Minimum direct gaps of crystals that contain germanium

For 13 crystals that contain germanium, minimum direct gaps were calculated with revTPSS, using VASP. The table gives the results. These calculations used structures already relaxed with rev-vdW-DF2. Mean atomic masses come from the formulas, not from the calculations.

```
crystal            minimum direct gap (eV)  mean atomic mass (u)
Mg3GeO4 (Cm)                         2.157                    26
MgGeO2 (P4mm)                        1.647                    32
MgGe3O4 (P4mm)                       1.597                    38
CaGeCl4 (P4/nmm)                     3.359                    42
GeSn3O4 (P2_1)                       1.432                    62
Ge8Te2Se3S3 (Pm)                     0.410                    73
GeSe (wurtzite)                      1.224                    76
GeBiSbS4 (R3m)                       0.236                    76
Ge2TeSe (P2_1/m)                     0.304                    88
Pt3GeO4 (Cm)                         0.270                    90
GeSb2Se4 (R3m)                       0.296                    90
Ge4SnTe4S (R3m)                      0.594                    95
GeBi2Te2Se2 (R3m)                    0.528                   129
```

Mean atomic mass and minimum direct gap tend to move in opposite directions. A higher mean atomic mass usually comes with a smaller minimum direct gap. Against the trend, GeBi2Te2Se2 has a higher mean atomic mass than GeBiSbS4, 129 u against 76 u, and a minimum direct gap that is larger, 0.528 eV against 0.236 eV.